## Sheets that contain vanadium, calculated work function, mean nearest-neighbour distance and net spin moment per atom

The table lists 8 sheets that contain vanadium with their work function, mean nearest-neighbour distance and net spin moment per atom, calculated with LDA in SIESTA 5.4.2.

| crystal | form | work function (eV) | mean nearest-neighbour distance (Å) | net moment per atom (μB) |
|---|---|---|---|---|
| HfVTe4 | single layer | 5.1 | 2.740 | 0.2 |
| TiVTe4 | single layer | 5.0 | 2.701 | 0.2 |
| VTe2 | 2 layers | 5.3 | 2.676 | 0.2 |
| HfVSe4 | single layer | 5.6 | 2.538 | 0.2 |
| Hf2VS6 | single layer | 6.0 | 2.424 | 0.1 |
| HfVS4 | single layer | 5.9 | 2.388 | 0.1 |
| VSnS4 | single layer | 5.9 | 2.386 | 0.0 |
| VS2 | 4 layers | 5.7 | 2.315 | 0.0 |

As a rule, the mean nearest-neighbour distance rises with the net spin moment per atom in this table. The largest mean nearest-neighbour distance in the table is found for HfVTe4 (2.740 Å), the smallest for VS2 (2.315 Å).